For 12 crystals of space group C2, the formation energy and band gap were calculated with r2SCAN using GPAW, and the results are collected in the following table.

| crystal | formation energy (eV/atom) | band gap (eV) |
|---|---|---|
| Al2GaIn4B3Sb10 | 0.0562 | 0.287 |
| AlGa3In2Sb2As4 | -0.3447 | 0.322 |
| Zr2Hf3Ti2Si5 | -0.4135 | 0.000 |
| ZrTi2TaSi6Ge2 | -0.4532 | 0.000 |
| ZrHfTi2Si6Ge2 | -0.4574 | 0.000 |
| ZrGeSn2Se4S4 | -0.6276 | 1.722 |
| Mg2Cd2HgTe5 | -0.6895 | 1.545 |
| AlGa3Cd2S8 | -0.9407 | 2.869 |
| WSnO5 | -2.0320 | 2.712 |
| V2Pb3O8 | -2.0537 | 3.126 |
| TiWO5 | -2.6863 | 2.554 |
| Na2TaNbO6 | -2.7627 | 4.368 |

The mean band gap is 3.190 eV among the 4 crystals that contain oxygen and 0.843 eV among those that do not. As a rule, though not without exceptions, the crystals whose band gap is larger are those whose formation energy is lower.

Not every pair follows this rule. With 0.322 eV against 0.000 eV, AlGa3In2Sb2As4 has a larger band gap than ZrHfTi2Si6Ge2, but its formation energy is higher: -0.3447 eV/atom compared with -0.4574 eV/atom. Another case that runs against the tendency involves Al2GaIn4B3Sb10 and Zr2Hf3Ti2Si5. The band gap is larger for Al2GaIn4B3Sb10, at 0.287 eV, than for Zr2Hf3Ti2Si5, at 0.000 eV, whereas the formation energy is higher for Al2GaIn4B3Sb10 (0.0562 eV/atom) than for Zr2Hf3Ti2Si5 (-0.4135 eV/atom).